Calculated distance to the site's neighbours and change in volume per atom of potassium-doped crystals that contain arsenic

We calculated the distance to the site's neighbours and change in volume per atom of 6 potassium-doped crystals that contain arsenic with PBEsol, running VASP, and the values are set out in the table below.

```
crystal     crystal structure                     defect  mean distance to neighbours (Å)  change in volume (%)
SrCu4As2                 R-3m  K-doped, cell of 28 atoms                            3.352                 1.097
BaSrPt2As2              P-3m1  K-doped, cell of 24 atoms                            3.472                -0.091
BaFe2AsP                 I4mm  K-doped, cell of 25 atoms                            3.599                -0.114
RbCd4As3                 R-3m  K-doped, cell of 32 atoms                            3.682                -0.653
RbFe2As2               I4/mmm  K-doped, cell of 25 atoms                            3.724                -0.819
CsFe2SiAs                I4mm  K-doped, cell of 25 atoms                            3.567                -1.520
```

The distance to the site's neighbours and the change in volume per atom largely ran against each other: a larger distance to the site's neighbours usually came with a smaller change in volume per atom. One exception was K-doped RbCd4As3: its distance to the site's neighbours was larger than that of K-doped CsFe2SiAs (3.682 Å against 3.567 Å), yet its change in volume per atom, -0.653 %, was larger than the -1.520 % of K-doped CsFe2SiAs. The values of the distance to the site's neighbours spanned the range between K-doped SrCu4As2, with 3.352 Å, and K-doped RbFe2As2, with 3.724 Å.